Crystals of space group P-4m2 that contain germanium and their calculated longitudinal speed of sound and lattice parameter a

The table below lists the longitudinal speed of sound and lattice parameter a of 13 crystals of space group P-4m2 that contain germanium, which we calculate with PBE in VASP.

| crystal | longitudinal speed of sound (km/s) | a (Å) |
|---|---|---|
| SiGeC6 | 11.71 | 2.832 |
| GeC3 | 10.32 | 2.861 |
| GeSiC2 | 9.50 | 3.177 |
| Ge3C | 5.60 | 3.639 |
| Si7Ge | 7.88 | 3.892 |
| Si3Ge | 7.24 | 3.911 |
| SiGe3 | 5.52 | 4.013 |
| ZnGeAs2 | 4.52 | 4.046 |
| Si2GeSn | 5.39 | 4.121 |
| SiGe2Sn | 4.79 | 4.159 |
| Ge3Sn | 4.30 | 4.230 |
| NbGe2Sn | 3.45 | 4.287 |
| Ge2SnPb | 3.34 | 4.474 |

SiGeC6 has the highest longitudinal speed of sound in the table, 11.71 km/s, and Ge2SnPb has the lowest, 3.34 km/s. The longitudinal speed of sound and the lattice parameter a largely run against each other: a higher longitudinal speed of sound usually comes with a smaller lattice parameter a. The tendency does not hold for Si7Ge and Ge3C. With 7.88 km/s against 5.60 km/s, Si7Ge has the higher longitudinal speed of sound, yet its lattice parameter a is larger: 3.892 Å against 3.639 Å. Of the crystals in the table, 4 contain carbon. Their mean longitudinal speed of sound is 9.28 km/s, that of the others 5.16 km/s.